### Computed Fermi velocity, formation energy and density of states near the Fermi level of crystals of four elements

The values of Fermi velocity, formation energy and density of states near the Fermi level shown here for 8 crystals of four elements come from PBE calculations carried out in GPAW. The column for mean atomic mass is derived from the formula alone and is not a calculated result.

| crystal | structure | mean atomic mass (u) | mean Fermi velocity (×10⁵ m/s) | formation energy (eV/atom) | DOS within 0.2 eV of the Fermi level (states/eV per atom) |
|---|---|---|---|---|---|
| AlCoCuRh | F-43m | 63.09 | 2.40 | -0.30 | 1.05 |
| YCuTeO | P3m1 | 74.01 | 2.77 | -1.54 | 0.17 |
| CdSnSeS | P4/mmm | 85.54 | 7.39 | -0.44 | 0.18 |
| MnCoNiPt | P4mm | 91.91 | 2.01 | 0.00 | 1.40 |
| TaAlCuAg | P4mm | 94.84 | 6.18 | -0.07 | 0.31 |
| VPbSbN | P3m1 | 98.48 | 6.01 | -0.16 | 0.56 |
| YVCoAu | Amm2 | 98.94 | 2.30 | -0.05 | 0.70 |
| GaNiPtRe | F-43m | 127.43 | 2.48 | 0.18 | 1.10 |

A higher density of states near the Fermi level tends to go with a higher formation energy, although not in every case. One exception is AlCoCuRh against TaAlCuAg: AlCoCuRh has the higher density of states near the Fermi level (1.05 states/eV per atom against 0.31 states/eV per atom), yet its formation energy is lower, at -0.30 eV/atom compared with -0.07 eV/atom.